Results for films that contain indium: mean nearest-neighbour distance and band gap

The table gives mean nearest-neighbour distance and band gap of 16 films that contain indium. These are calculated values, obtained with PBE in Quantum ESPRESSO 7.5.

| crystal | crystal structure | film | mean nearest-neighbour distance (Å) | band gap (eV) |
|---|---|---|---|---|
| InSn(110) | P4/mmm | 4.7 Å | 3.295 | 0.000 |
| LaIn3(111) | Cu3Au type | 5.5 Å | 3.104 | 0.000 |
| InBi(110) | zinc blende | 19.4 Å | 2.956 | 0.000 |
| In2Au(111) | antifluorite | 7.7 Å | 2.899 | 0.000 |
| Ga2InBi3(100) | I-4m2 | 4.6 Å | 2.790 | 0.503 |
| In2SbAs(110) | – | 9 Å, As at the surface | 2.744 | 0.566 |
| In3NiAg(11-20) | P3m1 | 9.3 Å | 2.702 | 0.000 |
| ScIn2S3(001) | – | 8 Å, In at the surface | 2.646 | 0.000 |
| In2SbP(11-20) | P3m1 | 6.7 Å | 2.635 | 0.737 |
| In2SeS(100) | Pmn2_1 | 6.1 Å | 2.508 | 0.704 |
| Ga3In2As3N2(100) | Imm2 | 5.8 Å | 2.279 | 0.000 |
| Sc4InN5(001) | I4/m | 9.1 Å | 2.206 | 1.193 |
| Y2ScInN4(11-20) | R-3m | 5.1 Å | 2.174 | 0.334 |
| Sc2AlInN4(010) | C2/m | 4.8 Å | 2.030 | 0.298 |
| GaIn3O6(0001) | – | 10 Å, Ga at the surface | 2.029 | 1.629 |
| InAlN2(010) | Pmc2_1 | 5.8 Å | 1.931 | 1.099 |

Crystals with a larger band gap mostly have a smaller mean nearest-neighbour distance. Ga2InBi3(100) and Ga3In2As3N2(100) do not fit. With 0.503 eV against 0.000 eV, Ga2InBi3(100) has the larger band gap. Its mean nearest-neighbour distance, 2.790 Å, is nonetheless larger than that of Ga3In2As3N2(100), 2.279 Å.